## Densities of crystals that contain titanium from calculation

The densities shown in the table for 16 crystals that contain titanium are not measured but computed, using PBE as implemented in the unnamed code. Mean atomic mass is included for comparison, but it comes from the formula and not from the calculations.

```
crystal     structure  mean atomic mass (u)  density (g/cm³)
TiO2         P4_2/mnm                 26.62             4.10
TiC       zinc blende                 29.94             3.76
TiSi2            Immm                 34.68             4.01
Zr3Ti2C5       I4/mmm                 42.95             5.94
LiTiH3         I4/mcm                 11.57             2.19
TiH5               P1                  8.82             1.84
Ca3TiN         P6/mmm                 36.42             1.84
Ti2B           I4/mcm                 35.51             4.64
TiCo2          P6/mmm                 55.24             7.33
Ti4Ru          P6/mmm                 58.51             4.15
Ti2Cl           P-3m1                 43.73             3.63
Ti5Si2S        I4/mcm                 40.95             4.54
TiTe           P6/mmm                 87.73             5.22
TiSi2          P6/mmm                 34.68             4.07
Ti3PtGe        P6/mmm                 82.26             6.27
Ti2TeO          P-3m1                 59.83             6.52
```

The table suggests that the density follows the mean atomic mass in the same direction, so that a higher mean atomic mass generally goes along with a higher density. A counterexample is provided by Ca3TiN, whose mean atomic mass of 36.42 u is higher than the 26.62 u of TiO2, while its density (1.84 g/cm³) is nevertheless lower than the 4.10 g/cm³ of TiO2.

The heavier atoms of Ca3TiN would on their own raise its density, yet Ca3TiN is still less dense than TiO2. This follows entirely from the space its atoms occupy: the volume per atom is 32.83 Å³, while that of TiO2 is 10.79 Å³. As density equals the mean atomic mass divided by the volume per atom, the greater volume outweighs the greater mass. Likewise, Ti2Cl has a higher mean atomic mass than Ti2B, at 43.73 u compared with 35.51 u, and yet the density of Ti2Cl (3.63 g/cm³) is lower than that of Ti2B (4.64 g/cm³). Comparing Ti2Cl with Ti2B, we find that Ti2Cl is less dense even though its atoms are heavier on average. Its atoms simply take up more room, at 20.02 Å³ against 12.70 Å³, and since density is the mean atomic mass over the volume per atom, this difference in volume outweighs the difference in mass. Although Zr3Ti2C5 and Ti2Cl hardly differ in mean atomic mass (42.95 u and 43.73 u), they are clearly apart in density, the values being 5.94 g/cm³ for Zr3Ti2C5 and 3.63 g/cm³ for Ti2Cl.